Calculated distance to the site's neighbours and change in volume per atom for point defects in crystals that contain indium

I calculated the distance to the site's neighbours and change in volume per atom of 10 point defects in crystals that contain indium with PBEsol in VASP 6.6.1, and the table below lists the results.

```
crystal     crystal structure                                             defect  mean distance to neighbours (Å)  change in volume (%)
CaIn2                    Cmcm  6.25% Pb, +1% biaxial strain in the (10-10) plane                             3.30                 0.887
InAlSb2                 P-4m2    12.5% Pb, +1% biaxial strain in the (001) plane                             2.94                 1.932
InSb              zinc blende                         Sn-doped, cell of 32 atoms                             2.78                -0.102
In2AsP                  P-4m2                                           12.5% Pb                             2.71                 2.885
InTe                   I4/mcm                                             25% Zn                             2.68                -8.769
Eu3In4Ni4               I-43m                                             25% Zn                             2.66                 2.950
AlIn5N6                  P3m1                          S-doped, cell of 36 atoms                             2.50                 3.260
AlGa3In2N6               P3m1                                           16.7% Cd                             2.19                 2.748
InAlN2                     Cm                                              25% O                             2.09                 2.017
AlGaInN3                 P3m1                                             25% Ge                             1.96                 0.828
```

In this set the change in volume per atom does not follow the distance to the site's neighbours in any clear way. InTe with 25% Zn and Eu3In4Ni4 with 25% Zn are almost equal in distance to the site's neighbours, at 2.68 Å and 2.66 Å. Their changes in volume per atom, -8.769 % and 2.950 %, are not.

Averaged over the 4 crystals that contain nitrogen, the distance to the site's neighbours is 2.19 Å. For the rest it is 2.84 Å. The largest distance to the site's neighbours here belongs to CaIn2 with 6.25% Pb, at 3.30 Å. At the other end is AlGaInN3 with 25% Ge, with 1.96 Å.